The following table brings together 11 crystals that contain vanadium, with maximum zone-centre phonon frequency without LO shift, formation energy and volume per atom for each, as calculated with PET-MAD-S 1.6 in the program UPET 0.3.1.

```
crystal,structure,"max. phonon at Γ, no LO shift (cm⁻¹)",formation energy (eV/atom),volume per atom (Å³)
Na4VSbAs4,I222,340.05,-0.413,26.803
TaVRe2,P2/m,250.80,-0.252,15.065
HfTaV2Si4,Pmmm,397.03,-0.251,14.702
V2SeS,C2/m,406.77,-0.837,14.518
Ti2NbVSi4,Pmmm,421.38,-0.406,14.335
TiVSi3Ge,C2,435.55,-0.402,13.598
VWSi3Ge,Cm,414.52,-0.245,13.340
Ti4V3MoN4,Pmm2,731.90,-1.176,11.726
Hf3TiVN5,Imm2,584.73,-1.774,10.722
V6CN2,P312,690.91,-0.955,10.459
TiVWN3,Amm2,631.07,-1.216,9.438
```

The highest formation energy in the table belongs to VWSi3Ge, at −0.245 eV/atom, while Hf3TiVN5 sits at the other end with −1.774 eV/atom. There is a general trend linking the two properties. Crystals whose formation energy is higher mostly have a maximum zone-centre phonon frequency without LO shift that is lower. The trend does not always hold. TiVSi3Ge has a higher formation energy than V2SeS (−0.402 eV/atom against −0.837 eV/atom), yet its maximum zone-centre phonon frequency without LO shift is higher: 435.55 cm⁻¹ compared with 406.77 cm⁻¹.